## Crystals of space group C2/c: band gap and density

The values of band gap and density in the table come from PBEsol calculations in VASP 6.6.1 on 14 crystals of space group C2/c. As is usual for PBEsol, the calculated band gaps tend to fall below measured values.

<table>
<tr><th>crystal</th><th>band gap (eV)</th><th>density (g/cm³)</th></tr>
<tr><td>K3Bi2</td><td>0.0</td><td>4.4</td></tr>
<tr><td>Rb3Bi2</td><td>0.0</td><td>5.0</td></tr>
<tr><td>Na3Bi2</td><td>0.0</td><td>5.4</td></tr>
<tr><td>TaNb3N4</td><td>0.0</td><td>10.3</td></tr>
<tr><td>MgP2O6</td><td>5.7</td><td>3.0</td></tr>
<tr><td>V2O5</td><td>1.3</td><td>4.3</td></tr>
<tr><td>AlHgW2O8</td><td>0.0</td><td>8.7</td></tr>
<tr><td>Zr2HfO</td><td>0.0</td><td>9.1</td></tr>
<tr><td>AlInS2</td><td>0.4</td><td>3.7</td></tr>
<tr><td>Cs3Bi2</td><td>0.0</td><td>5.5</td></tr>
<tr><td>HfNb2CN2</td><td>0.0</td><td>10.2</td></tr>
<tr><td>K2Sn2Se5</td><td>0.9</td><td>4.4</td></tr>
<tr><td>LaNbSe4</td><td>0.0</td><td>5.9</td></tr>
<tr><td>Y2GeO5</td><td>4.1</td><td>4.9</td></tr>
</table>

The table places TaNb3N4 at the top in density, with 10.3 g/cm³, and MgP2O6 at the bottom, with 3.0 g/cm³. Where the density is higher, the band gap is usually smaller. An exception is Y2GeO5, whose density of 4.9 g/cm³ is higher than that of AlInS2 (3.7 g/cm³), while its band gap, 4.1 eV, is larger than that of AlInS2, 0.4 eV. Averaged over the 3 crystals that contain niobium, the density comes to 8.8 g/cm³, against 5.3 g/cm³ for the rest. In Na3Bi2 5.4 g/cm³, K3Bi2 4.4 g/cm³, Rb3Bi2 5.0 g/cm³, Cs3Bi2 5.5 g/cm³, the density changes direction along the group.